Below you'll find bulk modulus and Young's modulus of 11 crystals that contain tin, as calculated with PET-OMAD-S+D3(BJ) in UPET.

```
crystal	bulk modulus (GPa)	Young's modulus (GPa)
HfSnCl8 (P2)	13.28	19.7
Cs2SnPbI6 (Pmc2_1)	17.23	20.2
ZnCu2SnSe2S2 (P1)	76.63	67.8
Ge3Sn3N8 (P-6)	98.42	141.3
TiSnO4 (Cmmm)	212.62	153.8
SiGeSnN4 (Pm)	156.49	172.5
Zn4SiGeSn2N8 (P1)	169.30	206.6
Zn2SiSnN4 (Pc)	175.80	215.5
GeSnO4 (Cmmm)	215.39	257.9
SiSnC2 (P3m1)	170.61	267.6
Si7SnC8 (Pm)	208.43	370.2
```

- Mostly, the crystals with a higher Young's modulus also show a higher bulk modulus.
- An exception shows up with SiSnC2, whose Young's modulus of 267.6 GPa is higher than that of TiSnO4 (153.8 GPa). Its bulk modulus, 170.61 GPa, is nonetheless lower than the 212.62 GPa of TiSnO4.
- For the 5 entries that contain silicon, the mean bulk modulus comes to 176.13 GPa. The remaining crystals average 105.59 GPa.